# Net spin moment per atom and mean nearest-neighbour distance of crystals of space group Cm

The table lists net spin moment per atom and mean nearest-neighbour distance for 9 crystals of space group Cm, calculated with r2SCAN in VASP 6.6.1.

| crystal | net moment per atom (μB) | mean nearest-neighbour distance (Å) |
|---|---|---|
| TiV3O8 | 0.250 | 1.82 |
| Hf3VO8 | 0.083 | 1.93 |
| FeRuSb2O6 | 0.600 | 1.99 |
| FeRuBi2O6 | 0.600 | 2.02 |
| HfCrCN | 0.000 | 2.17 |
| Zr2V2SeS7 | 0.167 | 2.40 |
| Al4Co2Ni | 0.213 | 2.42 |
| Co2NiRhRu | 1.151 | 2.53 |
| MnCdTe2 | 0.000 | 2.76 |

For the 3 crystals that contain ruthenium, the net spin moment per atom averages 0.784 μB. The remaining crystals average 0.119 μB. Here the net spin moment per atom says little about the mean nearest-neighbour distance.